## A look at crystals that contain gallium through their volume per atom and density

For 16 crystals that contain gallium, we calculated the volume per atom and density with r2SCAN, using VASP 6.6.1. The results are collected in the table that follows.

| crystal | structure | volume per atom (Å³) | density (g/cm³) |
|---|---|---|---|
| GaInBi2 | P3m1 | 35.4 | 7.06 |
| Ga4Bi3Sb | P-43m | 31.2 | 6.84 |
| Ga4BiAs3 | P-43m | 24.9 | 5.94 |
| Ga2InAs3 | P6_3mc | 24.7 | 5.38 |
| Ga2SeS | Pmn2_1 | 24.4 | 4.26 |
| Sc2GaInS6 | P-6m2 | 22.0 | 3.52 |
| Ga2AsP | Cm | 21.4 | 4.75 |
| GaBSbP | P3m1 | 19.2 | 5.04 |
| AlGa2Ag3S6 | P31m | 18.7 | 5.06 |
| TiGa | CsCl type | 15.6 | 6.24 |
| KGaF4 | I-4m2 | 15.6 | 3.28 |
| AlGa5As2N4 | P3m1 | 14.7 | 5.48 |
| TiGa5Cu2 | I4/mmm | 14.3 | 7.57 |
| GaRu | CsCl type | 13.5 | 10.49 |
| Y3Al3Ga2N8 | P3m1 | 13.4 | 4.64 |
| GaAlN2 | Pca2_1 | 10.9 | 4.75 |

There is no evident pattern connecting the volume per atom with the density among these crystals. Density follows directly from two numbers: the average mass of an atom and the space each atom occupies. Dividing the first, in u, by the second, in Å³, and multiplying by 1.6605 yields the density in g/cm³.